Take 6 crystals that contain tellurium. Their band gap and effective hole mass were worked out with LDA+U in VASP 6.6.1, and that is what the table shows. All crystal structures had been relaxed with PBEsol before these calculations were run. The mean atomic mass column is different from the others, since it comes straight from the formula rather than from any calculation.

```
crystal,structure,band gap (eV),mean atomic mass (u),hole mass (mₑ)
GeTeO4,Cmmm,0.473,44,0.552
SnTeO4,Cmmm,0.618,52,0.612
SrMoTeO6,P312,1.366,45,1.547
Sr3TeO6,R-3,3.211,49,1.918
TiTeO4,Cmmm,1.067,40,2.050
SrMnTeO6,P312,2.227,41,2.872
```

If you run down the column, SrMnTeO6 has the largest effective hole mass at 2.872 mₑ, and GeTeO4 has the smallest at 0.552 mₑ. The band gap and the effective hole mass go the same way on the whole, in that the larger the one, the larger the other, as a rule rather than without fail. An exception is SrMoTeO6: its band gap is larger than that of TiTeO4 (1.366 eV against 1.067 eV), yet its effective hole mass is smaller (1.547 mₑ against 2.050 mₑ).